Longitudinal speed of sound and mean nearest-neighbour distance of crystals of space group I4/mmm from calculation

The following table reports calculated longitudinal speed of sound and mean nearest-neighbour distance for 8 crystals of space group I4/mmm, obtained with r2SCAN in the unnamed plane-wave code.

| crystal | longitudinal speed of sound (km/s) | mean nearest-neighbour distance (Å) |
|---|---|---|
| Zr3HfN4 | 7.393 | 2.2711 |
| Al4Co2CuRu | 7.110 | 2.4557 |
| Al4Co2RhRu | 7.306 | 2.5040 |
| Zn2AlCu5 | 5.055 | 2.5553 |
| AlCd2Cu5 | 4.598 | 2.5589 |
| Cu5Ag3 | 4.461 | 2.6722 |
| TaAl3 | 6.543 | 2.7121 |
| Ca2Sb | 4.660 | 3.2031 |

The highest longitudinal speed of sound in the table belongs to Zr3HfN4 (7.393 km/s) and the lowest longitudinal speed of sound to Cu5Ag3 (4.461 km/s). The mean nearest-neighbour distance and the longitudinal speed of sound are inversely correlated: where the mean nearest-neighbour distance is larger, the longitudinal speed of sound is usually lower. Comparing TaAl3 and AlCd2Cu5 shows a deviation from this behaviour, since TaAl3 combines a larger mean nearest-neighbour distance (2.7121 Å against 2.5589 Å) with a longitudinal speed of sound that is higher (6.543 km/s against 4.598 km/s). Separating the 4 crystals that contain copper from the rest gives mean values of the longitudinal speed of sound of 5.306 km/s and 6.476 km/s, respectively.